Here are 13 crystals of space group R-3m. The columns show Fermi velocity and net spin moment per atom. These are calculated values. The method is LDA, and the program is FLEUR MaX-R8.1. These calculations used fixed structures. They had been relaxed earlier with PBE.

| crystal | mean Fermi velocity (×10⁵ m/s) | net moment per atom (μB) |
|---|---|---|
| AlCo | 3.20 | 0.2 |
| CrMoC2 | 3.00 | 0.3 |
| FeRu | 3.50 | 0.6 |
| CoIr | 3.79 | 0.7 |
| LiErSe2 | 0.35 | 0.7 |
| CoAg | 2.99 | 0.8 |
| MnCuSe2 | 5.53 | 1.0 |
| CoRh | 3.37 | 1.0 |
| CoPt | 3.71 | 1.1 |
| CoPd | 3.28 | 1.1 |
| KDyS2 | 0.18 | 1.2 |
| EuCuO2 | 0.95 | 1.5 |
| FePd | 3.64 | 1.6 |

Sort the crystals by Fermi velocity. The net spin moment per atom then shows no clear order. Among these crystals, FePd has the largest net spin moment per atom. AlCo has the smallest one.